We report the minimum direct gap, electron affinity and ionisation energy of 8 films that contain lithium. The values were obtained from PBE0@PBE calculations in GPAW. The geometries come from an earlier relaxation with r2SCAN.

| crystal | crystal structure | film | minimum direct gap (eV) | electron affinity (eV) | ionisation energy (eV) |
|---|---|---|---|---|---|
| Ba2Li2CS(11-20) | P-6m2 | 8.3 Å | 1.009 | 1.929 | 2.93 |
| Li4HN(001) | I4_1/a | 4.9 Å | 2.712 | 1.008 | 3.68 |
| LiH(001) | rock salt | 10.1 Å | 4.440 | 1.182 | 5.08 |
| Li2CN2(100) | I4/mmm | 7.3 Å | 5.231 | 0.846 | 6.08 |
| Li5AlO4(010) | Pmmn | 6.4 Å | 5.283 | 1.194 | 6.46 |
| LiSi2N3(110) | Cmc2_1 | 9.2 Å | 5.944 | 1.031 | 6.71 |
| Li2SiO3(110) | Cmc2_1 | 4.7 Å | 6.178 | 1.128 | 7.31 |
| Li3ICl2(110) | I4/mmm | 5.5 Å | 6.833 | 1.058 | 7.86 |

Li3ICl2(110) shows the highest ionisation energy, 7.86 eV. At the other end, Ba2Li2CS(11-20) has the lowest ionisation energy, 2.93 eV. Without exception, the crystals keep their order when sorted by ionisation energy instead of minimum direct gap.